# Lattice parameter b and mean nearest-neighbour distance for a set of crystals of space group Immm that contain palladium

We report the lattice parameter b and mean nearest-neighbour distance of 9 crystals of space group Immm that contain palladium. The values were obtained from PBE calculations in CP2K 2026.2.

```
crystal       b (Å)  mean nearest-neighbour distance (Å)
AuPd2        4.0057                                 2.83
CoPd2Si6     5.7861                                 2.37
Co2PdSi6     5.6790                                 2.34
PdW2B2       4.8044                                 2.07
Li2PdO2      3.8377                                 1.98
CuPd3Sn2     4.2587                                 2.72
Pd2Pt4Si2Ge  3.9901                                 2.49
Sr2PdO3      4.0522                                 2.20
NiPd2Si6     5.8640                                 2.40
```

The data give no clear sign that the mean nearest-neighbour distance depends on the lattice parameter b.